Table of formation energy and lattice parameter a for crystals of the CdI2 type

Below are 11 crystals of the CdI2 type. For each one the formation energy and lattice parameter a were calculated with PBE+D3(BJ), using VASP.

| crystal | formation energy (eV/atom) | a (Å) |
|---|---|---|
| ZrO2 | -3.242 | 3.266 |
| CaGe2 | -0.531 | 4.026 |
| SrGe2 | -0.555 | 4.134 |
| HfTe2 | -0.816 | 3.883 |
| MoS2 | -0.738 | 3.172 |
| LiIn2 | -0.173 | 3.279 |
| PtAs2 | -0.195 | 3.573 |
| CdI2 | -0.862 | 4.244 |
| GeS2 | -0.347 | 3.413 |
| TiTe2 | -0.701 | 3.696 |
| ZrTe2 | -0.887 | 3.876 |

Is the lattice parameter a related to the formation energy here? The table shows no clear link. CdI2 has the largest lattice parameter a in the table, 4.244 Å. The smallest lattice parameter a belongs to MoS2, with 3.172 Å. The series TiTe2 3.696 Å, ZrTe2 3.876 Å, HfTe2 3.883 Å changes one element down a group. The lattice parameter a increases at each step.